Below are density and mean nearest-neighbour distance of 12 crystals that contain oxygen. None of the values is measured. They were computed in ABINIT 10.8.3 with PBEsol. Mean atomic mass comes from the chemical formula, not from the calculations.

| crystal | structure | mean atomic mass (u) | density (g/cm³) | mean nearest-neighbour distance (Å) |
|---|---|---|---|---|
| Sr2TaGaO6 | Fm-3m | 52.19 | 7.12 | 2.1297 |
| Mg4SiSnO8 | F-43m | 26.57 | 4.23 | 1.8729 |
| SrTi2SnO6 | Fm-3m | 39.81 | 5.60 | 2.1080 |
| Bi2TeO2 | I4/mmm | 115.51 | 9.61 | 2.5524 |
| BaZr2SnO6 | P4/mmm | 53.45 | 6.18 | 2.2439 |
| BaSrTiNbO6 | F-43m | 46.17 | 6.03 | 2.1535 |
| Ba3SiO5 | I4/mcm | 57.79 | 5.87 | 2.1110 |
| GaInO2 | R-3m | 54.14 | 7.10 | 2.0648 |
| ZrGeO4 | P4/nbm | 37.98 | 6.16 | 1.8588 |
| CaTaNbO6 | F-43m | 45.55 | 5.64 | 2.0512 |
| AlO | Immm | 21.49 | 2.83 | 1.8974 |
| SrMgHfTiO6 | F-43m | 43.43 | 5.83 | 2.1100 |

For mean nearest-neighbour distance, Bi2TeO2 leads with 2.5524 Å. ZrGeO4 comes last with 1.8588 Å. Sorting by mean atomic mass roughly sorts by mean nearest-neighbour distance too. The crystals with a higher mean atomic mass mostly show a larger mean nearest-neighbour distance.

GaInO2 and BaSrTiNbO6 form an exception. GaInO2 has a higher mean atomic mass (54.14 u against 46.17 u). Its mean nearest-neighbour distance is smaller all the same (2.0648 Å against 2.1535 Å). The tendency also breaks for Ba3SiO5 and BaZr2SnO6. Ba3SiO5 leads in mean atomic mass with 57.79 u to 53.45 u. Its mean nearest-neighbour distance of 2.1110 Å is nonetheless smaller than the 2.2439 Å found for BaZr2SnO6.